Calculations with PET-OMat-S in UPET have now been completed for 15 crystals that contain iridium, and the table presents the resulting Young's modulus, maximum zone-centre phonon frequency without LO shift and density. Calculations of this type do not indicate whether each of these crystals can be synthesised. Some are known only on paper.

```
crystal,structure,Young's modulus (GPa),"max. phonon at Γ, no LO shift (cm⁻¹)",density (g/cm³)
NiIrSiGe,Pmc2_1,189,367.7,10.40
TaCoCuIr,Pmmm,282,240.0,15.13
Mn3AuIrMo3,Pm,245,257.4,12.62
TlIr2Ge2,P-3m1,58,269.9,12.96
Ni3IrSi4,Pm,195,422.3,7.77
Co10NiIr,P3m1,250,287.0,10.30
Al4GaIr5,P4/mmm,233,403.5,13.69
Ir3Ru2Si10,I4/mmm,113,371.2,7.55
NbVIr2O8,Cmm2,245,770.5,8.07
Ir2SiGe,Pmn2_1,203,382.7,13.16
PdIr4,C2/m,400,200.3,19.85
Ta2Ir,I4/mcm,192,246.7,17.38
NiPtIr2,Pmmm,323,212.3,19.00
Al4Ni4CuIr,Cm,150,385.7,8.07
Ir2SiGe,P2_1,181,307.0,14.07
```

The table shows a tendency for the maximum zone-centre phonon frequency without LO shift to decrease as the density increases, though not without exceptions. The comparison of Al4GaIr5 with Co10NiIr runs against this tendency. Although the density of Al4GaIr5 is higher, at 13.69 g/cm³ compared with 10.30 g/cm³, its maximum zone-centre phonon frequency without LO shift of 403.5 cm⁻¹ is higher than the 287.0 cm⁻¹ of Co10NiIr. A similar departure is observed when Ir2SiGe (P2_1) is compared with Mn3AuIrMo3. The density is higher for Ir2SiGe (P2_1) (14.07 g/cm³) than for Mn3AuIrMo3 (12.62 g/cm³), whereas the maximum zone-centre phonon frequency without LO shift of Ir2SiGe (P2_1) (307.0 cm⁻¹) is higher than that of Mn3AuIrMo3 (257.4 cm⁻¹). At the upper end of the range, PdIr4 reaches a density of 19.85 g/cm³. At the lower end stands Ir3Ru2Si10, with 7.55 g/cm³.